Calculated surface energy and mean nearest-neighbour distance for films that contain strontium

The table below lists the surface energy and mean nearest-neighbour distance of 10 films that contain strontium, as calculated with MACE-MPA-0 in MACE.

```
crystal          crystal structure    film  surface energy (J/m²)  mean nearest-neighbour distance (Å)
BaSrBi(010)                   Imm2  10.4 Å                  0.317                               3.4986
SrCaSb(100)                 I4/mmm   7.2 Å                  0.565                               3.2858
BaSrPt2Sb6(110)               Amm2  10.6 Å                  0.244                               2.8120
SrZn2Sb2(11-20)              P-3m1   4.5 Å                  0.418                               2.8102
SrCuSb(11-20)             P6_3/mmc   8.9 Å                  0.779                               2.7786
SrPd2Ge2(100)               I4/mmm   6.5 Å                  0.820                               2.6541
SrCaO2(11-20)                P-6m2   8.5 Å                  1.093                               2.3375
Sr2VO4(001)                 I4/mmm  18.8 Å                  0.574                               2.1235
Sr2ZrHfO6(100)                I4/m   5.7 Å                  0.949                               2.1007
Sr2HfTiO6(100)                I4/m   8.5 Å                  1.072                               2.0626
```

- On the whole, the crystals with the higher surface energy are those with the smaller mean nearest-neighbour distance.
- SrPd2Ge2(100) and Sr2VO4(001) form an exception: with surface energy values of 0.820 J/m² and 0.574 J/m², the mean nearest-neighbour distance of SrPd2Ge2(100) (2.6541 Å) is larger than that of Sr2VO4(001) (2.1235 Å).
- Likewise, SrCaO2(11-20) has a higher surface energy than Sr2ZrHfO6(100), 1.093 J/m² as opposed to 0.949 J/m², but its mean nearest-neighbour distance of 2.3375 Å is larger than that of Sr2ZrHfO6(100), which is 2.1007 Å.
- With surface energy values of 0.565 J/m² and 0.574 J/m², SrCaSb(100) and Sr2VO4(001) are close in this respect. Their mean nearest-neighbour distances, 3.2858 Å and 2.1235 Å, are not.
- Of the crystals in the table, 4 contain oxygen. Their mean surface energy is 0.922 J/m², and that of the others 0.524 J/m².